For 10 crystals of two elements, the table gives the volume per atom and Fermi velocity. These are calculated values, obtained with PBE in ABINIT.

| crystal | structure | volume per atom (Å³) | mean Fermi velocity (×10⁵ m/s) |
|---|---|---|---|
| GaSb | WC type | 24.258 | 10.951 |
| BiSe | rock salt | 29.257 | 9.389 |
| Cu3Pt | Fm-3m | 13.029 | 7.560 |
| ScSe | rock salt | 20.515 | 6.327 |
| ZrAl2 | P6/mmm | 18.134 | 6.180 |
| RuMo | P4/mmm | 14.805 | 5.874 |
| TiMo | CsCl type | 15.891 | 4.082 |
| TaV | P2_1/m | 16.017 | 3.144 |
| GaFe3 | Cu3Au type | 12.264 | 2.908 |
| VN | WC type | 8.610 | 2.436 |

As a rule, the volume per atom is larger where the Fermi velocity is higher, with some exceptions. One exception is Cu3Pt, with a Fermi velocity of 7.560 ×10⁵ m/s and a volume per atom of 13.029 Å³, compared with TaV, with a Fermi velocity of 3.144 ×10⁵ m/s and a volume per atom of 16.017 Å³. Its Fermi velocity is higher, but its volume per atom is smaller. The Fermi velocity spans from 2.436 ×10⁵ m/s for VN to 10.951 ×10⁵ m/s for GaSb.